# Table of crystals of four elements with densities of states near the Fermi level

The following table holds densities of states near the Fermi level of 9 crystals of four elements, as computed with MS2 in VASP 6.6.1. Before these calculations, another method, PBEsol, relaxes the crystal structures. Unlike the other columns, the mean atomic mass is read off the formula rather than computed.

| crystal | structure | DOS within 0.2 eV of the Fermi level (states/eV per atom) | mean atomic mass (u) |
|---|---|---|---|
| LaPt2GePb | Pmm2 | 0.558 | 162 |
| AlAu2BC2 | P-6m2 | 0.178 | 76 |
| Ta3V3GaGe | R3 | 1.421 | 105 |
| Ca2CuCl2O2 | I4/mmm | 0.114 | 35 |
| TiNbSn2O6 | I4mm | 0.211 | 47 |
| AlInSbN | P3m1 | 0.203 | 69 |
| Fe2Co2Ni3Pd | Pmm2 | 0.460 | 64 |
| CoAu2PtSi4 | Pm | 0.351 | 95 |
| BaNbMnAs2 | I-4m2 | 0.438 | 87 |

The density of states near the Fermi level is highest for Ta3V3GaGe (1.421 states/eV per atom) and lowest for Ca2CuCl2O2 (0.114 states/eV per atom). The mean atomic mass and the density of states near the Fermi level tend to rise together here: a higher mean atomic mass usually comes with a higher density of states near the Fermi level. AlAu2BC2 and TiNbSn2O6 do not fit the tendency. With the higher mean atomic mass (76 u against 47 u), AlAu2BC2 still has the lower density of states near the Fermi level (0.178 states/eV per atom against 0.211 states/eV per atom). The comparison of CoAu2PtSi4 with Fe2Co2Ni3Pd yields a further exception. Here CoAu2PtSi4 shows the higher mean atomic mass, 95 u against 64 u for Fe2Co2Ni3Pd, and still its density of states near the Fermi level is lower, namely 0.351 states/eV per atom rather than 0.460 states/eV per atom.